# Crystals that contain hafnium: band gaps

The table lists the band gaps of 9 crystals that contain hafnium, calculated with PW91 in VASP. All structures were relaxed with PBE before these calculations. We obtain the mean atomic mass from the formula, not from the calculations.

| crystal | structure | mean atomic mass (u) | band gap (eV) |
|---|---|---|---|
| HfSi2GeO8 | P-1 | 36 | 2.5 |
| Hf3Mo2N5 | Immm | 80 | 0.0 |
| SrHfO3 | Imma | 63 | 4.0 |
| ZrHfTi2O8 | Pm | 41 | 3.2 |
| HfTiSi2Ge2 | F222 | 71 | 0.0 |
| HfGeO4 | I4_1/a | 53 | 4.1 |
| HfSiC2 | R3m | 58 | 1.2 |
| Hf3V2N5 | Immm | 71 | 0.0 |
| Hf3Ge3N8 | Cc | 62 | 2.3 |

- The table shows a tendency for the mean atomic mass to decrease as the band gap increases.
- Compare SrHfO3 with HfSi2GeO8: SrHfO3 has the larger band gap (4.0 eV versus 2.5 eV) but the higher mean atomic mass (63 u versus 36 u).
- The mean band gap is 3.5 eV for the 4 crystals that contain oxygen and 0.7 eV for all others.